For 21 crystals of the CdI2 type, the volume per atom and lattice parameter c were calculated with r2SCAN+rVV10, using VASP. The results are gathered in the table below.

```json
[
  {"crystal": "NiO2", "volume per atom (Å³)": 9.6, "c (Å)": 4.2937},
  {"crystal": "CuRu2", "volume per atom (Å³)": 13.1, "c (Å)": 6.4059},
  {"crystal": "IrRu2", "volume per atom (Å³)": 13.7, "c (Å)": 6.5915},
  {"crystal": "PtRu2", "volume per atom (Å³)": 14.1, "c (Å)": 6.6737},
  {"crystal": "WMo2", "volume per atom (Å³)": 15.6, "c (Å)": 2.7271},
  {"crystal": "Se2C", "volume per atom (Å³)": 16.8, "c (Å)": 6.1111},
  {"crystal": "PdS2", "volume per atom (Å³)": 17.6, "c (Å)": 4.8056},
  {"crystal": "NiSe2", "volume per atom (Å³)": 18.1, "c (Å)": 4.9897},
  {"crystal": "SiS2", "volume per atom (Å³)": 18.3, "c (Å)": 5.8798},
  {"crystal": "RuSe2", "volume per atom (Å³)": 19.4, "c (Å)": 5.3116},
  {"crystal": "TaS2", "volume per atom (Å³)": 19.5, "c (Å)": 5.9440},
  {"crystal": "PdSe2", "volume per atom (Å³)": 19.9, "c (Å)": 4.9057},
  {"crystal": "CrSe2", "volume per atom (Å³)": 20.3, "c (Å)": 5.6580},
  {"crystal": "FeCl2", "volume per atom (Å³)": 20.4, "c (Å)": 5.7870},
  {"crystal": "TiSe2", "volume per atom (Å³)": 22.1, "c (Å)": 6.0845},
  {"crystal": "RhTe2", "volume per atom (Å³)": 24.1, "c (Å)": 5.4306},
  {"crystal": "PdTe2", "volume per atom (Å³)": 24.6, "c (Å)": 5.1820},
  {"crystal": "BaGe2", "volume per atom (Å³)": 27.4, "c (Å)": 5.3272},
  {"crystal": "SnCl2", "volume per atom (Å³)": 29.5, "c (Å)": 5.6907},
  {"crystal": "FeI2", "volume per atom (Å³)": 31.1, "c (Å)": 6.7294},
  {"crystal": "BaSn2", "volume per atom (Å³)": 35.3, "c (Å)": 5.5599}
]
```

Of all the crystals listed, FeI2 has the largest lattice parameter c, at 6.7294 Å. The smallest lattice parameter c belongs to WMo2, at 2.7271 Å. For these crystals the lattice parameter c does not follow the volume per atom in any clear way.